Calculations with MACE-MPA-0 in MACE 0.3.16 provided the mean nearest-neighbour distance and shear modulus for the 9 crystals that contain arsenic in the following table. The mean atomic mass is not a result of the calculations but follows directly from the formula.

| crystal | structure | mean nearest-neighbour distance (Å) | shear modulus (GPa) | mean atomic mass (u) |
|---|---|---|---|---|
| B2AsP | P-4m2 | 2.0039 | 89.5 | 31.9 |
| Al2Ga2AsN3 | R3m | 2.0178 | 54.5 | 38.8 |
| Al2FeCoAs2 | R-3m | 2.4104 | 38.7 | 53.1 |
| BaCo2AsPO8 | R3 | 1.8095 | 37.3 | 37.6 |
| AlGa2BAs4 | Pm | 2.3106 | 33.6 | 59.6 |
| Sr2Pd4SbAs2P | P4mm | 2.7026 | 25.9 | 90.3 |
| AlGa2In3As6 | Cm | 2.5505 | 24.3 | 80.0 |
| GaIn2Sb2As | P3m1 | 2.6960 | 20.7 | 103.0 |
| Ag3AsO3 | R3c | 2.0124 | 14.8 | 63.8 |

Across the table, shear modulus and mean atomic mass tend to move in opposite directions: where the shear modulus is higher, the mean atomic mass is mostly lower. One case against the tendency: Sr2Pd4SbAs2P, with a higher shear modulus than Ag3AsO3 (25.9 GPa against 14.8 GPa), has a mean atomic mass of 90.3 u, which is higher than the 63.8 u of Ag3AsO3. At 89.5 GPa, the shear modulus of B2AsP is the highest in the table, while Ag3AsO3 has the lowest, 14.8 GPa. Averaged over the 3 crystals that contain phosphorus, the shear modulus is 50.9 GPa, compared with 31.1 GPa for the rest.